Calculations with HSE06 in VASP 6.6.1 give the band gaps of 9 crystals of four elements. The table collects the results. The mean atomic mass is not a result of the calculations. It follows directly from the formula.

| crystal | structure | mean atomic mass (u) | band gap (eV) |
|---|---|---|---|
| ZnBeTeSe | P222_1 | 70.2 | 2.451 |
| Ga2Cu2Te3S | Pc | 85.2 | 1.034 |
| KMg2GaS4 | I-42m | 35.7 | 3.832 |
| BiSb2As5Te6 | Pm | 113.8 | 0.000 |
| MgAlNO | Pmc2_1 | 20.3 | 4.227 |
| Ba3ZnN2O | P4/mmm | 74.5 | 1.331 |
| ScAgSeS | R3m | 66.0 | 2.129 |
| LaYSi2O7 | C2 | 36.0 | 6.493 |
| LiLuRhSb | F-43m | 101.6 | 0.953 |

- On the whole, the band gap is smaller where the mean atomic mass is higher. This is a tendency, not a law.
- Compare ZnBeTeSe and ScAgSeS. The mean atomic mass of ZnBeTeSe is higher, at 70.2 u against 66.0 u. Yet its band gap is larger: 2.451 eV against 2.129 eV.
- The band gap reaches its maximum for LaYSi2O7 and its minimum for BiSb2As5Te6. The two values are 6.493 eV and 0.000 eV.